For 15 crystals of space group P4/nmm, the table gives the shear modulus, volume per atom, elastic constant C13 and elastic constant C44 as calculated with PBEsol in VASP 6.6.1.

| crystal | shear modulus (GPa) | volume per atom (Å³) | C13 (GPa) | C44 (GPa) |
|---|---|---|---|---|
| RbMgBi | 12.7 | 35.084 | 11 | 9.2 |
| RbLiSe | 14.4 | 25.787 | 16 | 11.4 |
| KMgSb | 15.3 | 31.313 | 14 | 11.5 |
| BaBrF | 19.2 | 24.852 | 35 | 20.3 |
| NaCuSe | 22.6 | 18.415 | 30 | 21.7 |
| GdBrO | 24.4 | 20.401 | 16 | 16.4 |
| CaClF | 30.0 | 16.694 | 47 | 34.1 |
| LaAgSb2 | 35.7 | 25.508 | 53 | 39.3 |
| LaTeF | 38.2 | 22.669 | 59 | 45.7 |
| TaNb | 52.6 | 17.557 | 153 | 43.9 |
| LaMgBN | 57.3 | 15.402 | 40 | 58.8 |
| HfAg | 58.7 | 18.742 | 112 | 85.3 |
| ZrTiSi | 67.5 | 17.154 | 85 | 88.3 |
| HfNbN | 113.8 | 13.719 | 148 | 107.0 |
| ZrSiO | 120.9 | 13.016 | 86 | 103.0 |

RbMgBi has the largest volume per atom in the table (35.084 Å³), and ZrSiO has the smallest volume per atom (13.016 Å³). In general, the volume per atom is smaller for crystals whose shear modulus is higher.

Compared with CaClF, HfAg has the higher shear modulus (58.7 GPa against 30.0 GPa), yet its volume per atom is larger, at 18.742 Å³ against 16.694 Å³. The same holds for LaAgSb2 and NaCuSe: although the shear modulus of LaAgSb2 (35.7 GPa) is higher than that of NaCuSe (22.6 GPa), the volume per atom of LaAgSb2 (25.508 Å³) is larger than that of NaCuSe (18.415 Å³). Crystals that contain magnesium (3 in the table) average 27.266 Å³ in volume per atom, the others 19.543 Å³.